### Elastic constant C44, transverse speed of sound, bulk modulus and shear modulus for a set of crystals that contain cobalt

Calculations with PBE in CP2K were carried out for 8 crystals that contain cobalt, and the resulting elastic constant C44, transverse speed of sound, bulk modulus and shear modulus are tabulated below.

| crystal | structure | C44 (GPa) | transverse speed of sound (km/s) | bulk modulus (GPa) | shear modulus (GPa) |
|---|---|---|---|---|---|
| CoSi | P2_13 | 119.11 | 4.2 | 214 | 115 |
| TaMnAlCo | F-43m | 127.01 | 3.5 | 210 | 127 |
| ZrCoAs | half-Heusler | 75.37 | 3.3 | 151 | 80 |
| TiCo | CsCl type | 71.59 | 3.0 | 95 | 61 |
| AlGaCo | half-Heusler | 43.84 | 2.7 | 116 | 43 |
| CoPtSi | half-Heusler | 54.88 | 2.5 | 200 | 72 |
| CoNi2Ge6 | I4/mmm | 35.64 | 2.2 | 105 | 34 |
| CoNi2Sn6 | I4/mmm | 26.98 | 2.0 | 79 | 32 |

At one end of the range lies CoSi, whose transverse speed of sound of 4.2 km/s is the highest in the table. At the other end lies CoNi2Sn6, with 2.0 km/s. If the crystals are compared pairwise, the one with the higher transverse speed of sound mostly also has the higher elastic constant C44. An exception to this is found in CoSi and TaMnAlCo. The transverse speed of sound of CoSi is higher (4.2 km/s against 3.5 km/s), yet its elastic constant C44 is lower, at 119.11 GPa compared with 127.01 GPa.